## Calculated longitudinal speed of sound, bulk modulus and Debye temperature for crystals of space group Cmmm

The table below lists the longitudinal speed of sound, bulk modulus and Debye temperature of 13 crystals of space group Cmmm, all calculated with PBEsol in Quantum ESPRESSO.

| crystal | longitudinal speed of sound (km/s) | bulk modulus (GPa) | elastic Debye temperature (K) |
|---|---|---|---|
| TaW3 | 4.97 | 292 | 347 |
| NbMo3 | 6.34 | 256 | 441 |
| VMo | 6.38 | 242 | 430 |
| SnSiO4 | 8.38 | 242 | 723 |
| TiMo3 | 6.29 | 231 | 437 |
| Al3Pt5 | 4.72 | 228 | 321 |
| SiGe2PbO8 | 7.09 | 208 | 602 |
| Sc3InN4 | 8.38 | 204 | 728 |
| ScNbO4 | 8.24 | 199 | 646 |
| Y3GaN4 | 6.83 | 164 | 539 |
| VAl | 7.53 | 154 | 583 |
| SrLaCu4Si4 | 5.78 | 108 | 435 |
| BaSrAl8 | 5.35 | 56 | 345 |

No clear connection between the longitudinal speed of sound and the bulk modulus was found in this set.